## Poisson's ratio, shear modulus and bulk modulus calculated for crystals that contain yttrium

The following table summarizes the Poisson's ratio, shear modulus and bulk modulus of 11 crystals that contain yttrium, as calculated with SIESTA 5.4.2 at the vdW-DF-cx level.

```
crystal	structure	Poisson's ratio	shear modulus (GPa)	bulk modulus (GPa)
YPbPTe	P4/mmm	0.2616	36.22	63.9
LiYAgP2	Pmmm	0.3314	30.63	80.6
YAl3	Cu3Au type	0.1809	64.07	79.0
YPbPS	P4/mmm	0.2602	43.49	76.2
LaYCl6	P-6	0.2862	20.97	42.0
YIn3	Cu3Au type	0.2876	30.44	61.5
Cs2NaYF6	Fm-3m	0.2468	19.39	31.8
YI	P-3m1	0.2752	14.55	27.5
YPt3	Cu3Au type	0.3123	85.06	198.2
Rb2NaYF6	Fm-3m	0.2454	22.27	36.3
YPb3	Cu3Au type	0.3984	12.01	55.1
```

- Of all entries, YPt3 shows the highest bulk modulus (198.2 GPa) and YI the lowest (27.5 GPa).
- A higher bulk modulus is generally accompanied by a higher shear modulus, although the trend is not strict.
- A deviation is observed for LiYAgP2 compared with YPbPS. Its bulk modulus is higher (80.6 GPa against 76.2 GPa), but its shear modulus (30.63 GPa) is lower than that of YPbPS (43.49 GPa).